# Results for crystals that contain sulfur: formation energy, band gap and density

This table covers 15 crystals that contain sulfur. For each of them it gives the formation energy, band gap and density. The values come from PBE+D3(BJ) calculations run in SIESTA 5.4.2.

```json
[
  {"crystal": "NaAgGeS3", "structure": "P2_1", "formation energy (eV/atom)": -0.6039, "band gap (eV)": 1.43, "density (g/cm³)": 3.506},
  {"crystal": "Mg3Zn2S5", "structure": "Immm", "formation energy (eV/atom)": -1.3514, "band gap (eV)": 1.44, "density (g/cm³)": 3.589},
  {"crystal": "Mg4Cd2Te3Se2S", "structure": "Cm", "formation energy (eV/atom)": -0.8258, "band gap (eV)": 1.32, "density (g/cm³)": 4.134},
  {"crystal": "MgZnCdS2O", "structure": "Cmc2_1", "formation energy (eV/atom)": -1.2529, "band gap (eV)": 1.34, "density (g/cm³)": 4.245},
  {"crystal": "Al2GaIn3Se4S2", "structure": "Cm", "formation energy (eV/atom)": -0.6294, "band gap (eV)": 0.96, "density (g/cm³)": 4.555},
  {"crystal": "Ga4Se3S", "structure": "Cm", "formation energy (eV/atom)": -0.6415, "band gap (eV)": 0.94, "density (g/cm³)": 4.780},
  {"crystal": "Se5S", "structure": "C2", "formation energy (eV/atom)": -0.0095, "band gap (eV)": 0.53, "density (g/cm³)": 4.825},
  {"crystal": "In4Se3S", "structure": "P-6m2", "formation energy (eV/atom)": -0.5344, "band gap (eV)": 0.34, "density (g/cm³)": 5.263},
  {"crystal": "In4TeSe2S", "structure": "P3m1", "formation energy (eV/atom)": -0.4681, "band gap (eV)": 0.26, "density (g/cm³)": 5.339},
  {"crystal": "Cd3TeSeS", "structure": "Cc", "formation energy (eV/atom)": -0.5065, "band gap (eV)": 0.62, "density (g/cm³)": 5.378},
  {"crystal": "Sn3Se5S", "structure": "R3", "formation energy (eV/atom)": -0.4282, "band gap (eV)": 0.32, "density (g/cm³)": 5.687},
  {"crystal": "Zn5Hg3S8", "structure": "Pm", "formation energy (eV/atom)": -0.7571, "band gap (eV)": 1.05, "density (g/cm³)": 5.735},
  {"crystal": "Bi2Sb2Te5S", "structure": "C2/m", "formation energy (eV/atom)": -0.2216, "band gap (eV)": 0.00, "density (g/cm³)": 6.933},
  {"crystal": "CdHg5S6", "structure": "Pm", "formation energy (eV/atom)": -0.4200, "band gap (eV)": 0.00, "density (g/cm³)": 6.953},
  {"crystal": "Hg5PbS6", "structure": "Pm", "formation energy (eV/atom)": -0.3733, "band gap (eV)": 0.80, "density (g/cm³)": 7.309}
]
```

NaAgGeS3 and Mg3Zn2S5 are close in band gap, with 1.43 eV and 1.44 eV. They are far apart in formation energy, with -0.6039 eV/atom and -1.3514 eV/atom. Crystals with a larger band gap mostly have a lower formation energy.

Compare NaAgGeS3 with Zn5Hg3S8. NaAgGeS3 has the larger band gap of the two, 1.43 eV against 1.05 eV. Its formation energy is still higher, -0.6039 eV/atom against -0.7571 eV/atom. This pair is an exception. The 3 crystals that contain magnesium have a mean band gap of 1.37 eV. The others have a mean of 0.60 eV.